Minimum optical phonon frequency, maximum zone-centre phonon frequency without LO shift and mean nearest-neighbour distance of crystals of space group Imm2: calculated values

For 11 crystals of space group Imm2, the minimum optical phonon frequency, maximum zone-centre phonon frequency without LO shift and mean nearest-neighbour distance were computed with SevenNet-0 in SevenNet, and the results appear in the table.

```
crystal     min. optical phonon at Γ (cm⁻¹)  max. phonon at Γ, no LO shift (cm⁻¹)  mean nearest-neighbour distance (Å)
BaZrAl2O6                              −192                                   741                                2.006
BaHfAl2O6                              −184                                   754                                1.994
HfTaSnO6                               −168                                   592                                2.169
Zn3CdO4                                −158                                   552                                2.040
BaTiAl2O6                              −138                                   826                                1.945
SrHfTi2O6                              −116                                   575                                2.042
HfTiMoN3                               −100                                   473                                2.154
SrSc2HfO6                               −98                                   671                                2.079
SnPb2Te2Se                               36                                   116                                3.061
GaIn2P3                                  71                                   349                                2.454
Si3Ge                                    96                                   392                                2.383
```

The minimum optical phonon frequency ranged from −192 cm⁻¹ for BaZrAl2O6 to 96 cm⁻¹ for Si3Ge. Broadly, the crystals with the higher maximum zone-centre phonon frequencies without LO shift were those with the lower minimum optical phonon frequencies. The tendency did not hold for SrSc2HfO6 and Zn3CdO4. Although SrSc2HfO6 had the higher maximum zone-centre phonon frequency without LO shift, 671 cm⁻¹ against 552 cm⁻¹, its minimum optical phonon frequency was higher (−98 cm⁻¹ against −158 cm⁻¹). BaTiAl2O6 and BaZrAl2O6 likewise went against the trend. With 826 cm⁻¹, BaTiAl2O6 had a higher maximum zone-centre phonon frequency without LO shift than BaZrAl2O6 with 741 cm⁻¹, while the minimum optical phonon frequency of BaTiAl2O6, −138 cm⁻¹, was higher than that of BaZrAl2O6, −192 cm⁻¹. The phonon table followed the usual practice of writing imaginary frequencies as negative numbers. Wherever one appeared, it indicated that the structure was not stable in this form.